Calculated values (PBEsol, the unnamed code) of the elastic constant C12, elastic constant C33 and effective electron mass are listed for 18 crystals that contain magnesium.

| crystal | structure | C12 (GPa) | C33 (GPa) | electron mass (mₑ) |
|---|---|---|---|---|
| Mg2Zn2CdSe5 | I-4m2 | 29 | 72 | 0.125 |
| Mg2Zn5Te6S | R3m | 33 | 89 | 0.167 |
| Mg2BrCl3 | P-6m2 | 37 | 135 | 0.362 |
| MgCd5Te3Se3 | P3m1 | 37 | 72 | 0.069 |
| MgTe3 | P-42_1m | 38 | 26 | 0.156 |
| MgPb2S3 | P-3m1 | 42 | 104 | 0.270 |
| Mg4As2Te | P-6m2 | 42 | 64 | 0.115 |
| MgZn3TeS3 | P3m1 | 48 | 114 | 0.150 |
| Mg2ZnCdS4 | P3m1 | 50 | 102 | 0.194 |
| MgHgS2 | I-42d | 52 | 74 | 0.166 |
| Mg2SiGeP4 | I-4 | 53 | 78 | 0.396 |
| Mg3P2 | P-3m1 | 55 | 103 | 0.334 |
| Mg2GaAgS4 | I-42m | 58 | 75 | 0.211 |
| SrMgO2 | P4/mmm | 72 | 224 | 0.271 |
| Mg2GeO4 | P-3m1 | 72 | 322 | 0.370 |
| Mg4VO5 | I4/m | 89 | 331 | 0.348 |
| MgZnO2 | R3m | 103 | 221 | 0.239 |
| La2MgSiO6 | R-3 | 155 | 351 | 1.013 |

The effective electron mass tends to be larger where the elastic constant C33 is higher. MgZnO2 and Mg2SiGeP4 go against this. MgZnO2 has the higher elastic constant C33 (221 GPa against 78 GPa), yet its effective electron mass is smaller: 0.239 mₑ against 0.396 mₑ. Of all entries, La2MgSiO6 has the largest effective electron mass and MgCd5Te3Se3 the smallest: 1.013 mₑ and 0.069 mₑ. Average effective electron mass of the 5 crystals that contain oxygen: 0.448 mₑ. Of the others: 0.209 mₑ.